### Table of density of states near the Fermi level and surface energy for films that contain yttrium

For 10 films that contain yttrium, the density of states near the Fermi level and surface energy were calculated with PBE in Quantum ESPRESSO. The results are listed in the table below.

```
crystal	crystal structure	film	DOS within 0.2 eV of the Fermi level (states/eV per atom)	surface energy (J/m²)
YBi(001)	rock salt	15.8 Å	0.143	0.5
YS(001)	rock salt	13.8 Å	0.411	0.5
YRuBi(110)	half-Heusler	11.8 Å	1.208	0.9
YAgPb(10-10)	P-62m	19.6 Å	0.282	1.0
Y2AlSi2(100)	Immm	10.2 Å	0.636	1.4
YCoCuP2(100)	I-4m2	5.8 Å	0.735	1.4
YTiSi(100)	P4/nmm	4.0 Å	0.819	1.5
YB4(100)	P4/mbm	3.5 Å	0.325	2.0
YCo2B2(101)	I4/mmm	10.0 Å	0.489	2.5
YB12(001)	Fm-3m	11.2 Å	0.173	3.6
```

YRuBi(110) has the highest density of states near the Fermi level in the table (1.208 states/eV per atom). The lowest density of states near the Fermi level is found for YBi(001) (0.143 states/eV per atom). The table shows no clear relation between surface energy and density of states near the Fermi level.